Here are 12 sulfur vacancies in crystals that contain sulfur. The columns show outward shift of the neighbours, defect formation energy and maximum shift of a host atom. These are calculated values. The method is SevenNet-l3i5, and the program is SevenNet.

<table>
<tr><th>crystal</th><th>crystal structure</th><th>defect</th><th>mean outward shift of neighbours (Å)</th><th>defect formation energy (eV)</th><th>max. shift of a host atom (Å)</th></tr>
<tr><td>BeCdSeS</td><td>Pmm2</td><td>S vacancy, cell of 31 atoms</td><td>0.668</td><td>2.214</td><td>0.67</td></tr>
<tr><td>Na2S</td><td>antifluorite</td><td>S vacancy, cell of 47 atoms</td><td>0.296</td><td>2.767</td><td>0.30</td></tr>
<tr><td>GaS</td><td>–</td><td>S vacancy, sheet, cell of 35 atoms</td><td>0.285</td><td>0.803</td><td>0.29</td></tr>
<tr><td>VS2</td><td>–</td><td>S vacancy, sheet, cell of 35 atoms</td><td>0.282</td><td>-0.305</td><td>0.30</td></tr>
<tr><td>WSeS</td><td>–</td><td>S vacancy, sheet, cell of 35 atoms</td><td>0.058</td><td>2.590</td><td>0.09</td></tr>
<tr><td>WS2</td><td>–</td><td>S vacancy, sheet, cell of 35 atoms</td><td>0.058</td><td>1.222</td><td>0.09</td></tr>
<tr><td>Co3Sn2S2</td><td>R-3m</td><td>S vacancy, cell of 27 atoms</td><td>0.005</td><td>1.878</td><td>0.19</td></tr>
<tr><td>LiAuS</td><td>Fddd</td><td>S vacancy, cell of 23 atoms</td><td>-0.004</td><td>2.054</td><td>0.51</td></tr>
<tr><td>Zn4TeSeS2</td><td>R3m</td><td>S vacancy (site 2 of 2), cell of 31 atoms</td><td>-0.015</td><td>3.584</td><td>0.87</td></tr>
<tr><td>Li3PS4</td><td>I-42m</td><td>S vacancy, cell of 31 atoms</td><td>-0.312</td><td>1.573</td><td>0.84</td></tr>
<tr><td>MgZn3HgS5</td><td>R3m</td><td>S vacancy (next to 3 Hg and 1 Zn), cell of 29 atoms</td><td>-0.337</td><td>1.014</td><td>0.60</td></tr>
<tr><td>ZnHgS2</td><td>R3m</td><td>S vacancy (next to 3 Hg and 1 Zn), cell of 27 atoms</td><td>-0.359</td><td>0.862</td><td>0.67</td></tr>
</table>

The defect formation energy and the maximum shift of a host atom show no clear relation in this table. The mean defect formation energy is 2.796 eV for the 3 crystals that contain selenium. It is 1.319 eV for the remaining ones. The defects are neutral. Their energies refer to atoms exchanged with the pure elements.